Calculated formation energy, effective electron mass and band gap for 13 crystals of space group Pmm2 are tabulated here. Method: r2SCAN+rVV10, program: VASP.

| crystal | formation energy (eV/atom) | electron mass (mₑ) | band gap (eV) |
|---|---|---|---|
| TaSn2BiO6 | -1.8243 | 0.64 | 1.841 |
| InBN2 | -0.1127 | 0.24 | 0.472 |
| HfTi2GeS8 | -1.2160 | 0.98 | 0.423 |
| MgGe4SnO6 | -1.4530 | 0.42 | 0.544 |
| TaSn2SbO6 | -1.7980 | 0.64 | 1.136 |
| HfGeSn2O8 | -2.2375 | 0.26 | 1.510 |
| AlBN2 | -1.0233 | 0.47 | 3.201 |
| HfSi2GeO8 | -2.5823 | 0.43 | 3.848 |
| ScTaSn2O6 | -2.5651 | 0.34 | 1.873 |
| TaPb2BiO6 | -1.8979 | 0.54 | 1.565 |
| GaBN2 | -0.5925 | 0.46 | 2.636 |
| ScBN2 | -0.9235 | 0.52 | 0.608 |
| MgGe5O6 | -1.4089 | 0.44 | 0.731 |

The effective electron mass is largest for HfTi2GeS8 and smallest for InBN2, at 0.98 mₑ and 0.24 mₑ. The formation energy and the effective electron mass show no clear relation in this table. Along AlBN2 0.47 mₑ, GaBN2 0.46 mₑ, InBN2 0.24 mₑ, one element moves down its group and the effective electron mass falls at each step.